Crystals of the CsCl type: calculated lattice parameter a and formation energy

What follows is a table of 17 crystals of the CsCl type with their lattice parameter a and formation energy, each value calculated with LDA in VASP.

```
crystal,a (Å),formation energy (eV/atom)
DyY,3.880,0.1111
CaTl,3.757,-0.5654
ZrCu,3.197,-0.1120
NbMo,3.177,-0.1354
GaSi,3.171,0.3491
TaRu,3.123,-0.2386
NbRu,3.121,-0.1451
NbCu,3.073,0.2044
TiOs,3.045,-0.7408
VMo,3.016,-0.1356
GaIr,3.006,-0.4179
TiCu,3.006,-0.0325
RuGe,2.983,-0.2904
RuSi,2.899,-0.6939
CoRh,2.880,0.2644
AlCo,2.799,-0.6925
FeCo,2.763,0.0374
```

The formation energy ranges from -0.7408 eV/atom for TiOs up to 0.3491 eV/atom for GaSi. As far as this table goes, the formation energy shows no clear dependence on the lattice parameter a. With a lattice parameter a of 2.899 Å, RuSi is almost level with CoRh at 2.880 Å, but the formation energy is -0.6939 eV/atom for RuSi and 0.2644 eV/atom for CoRh.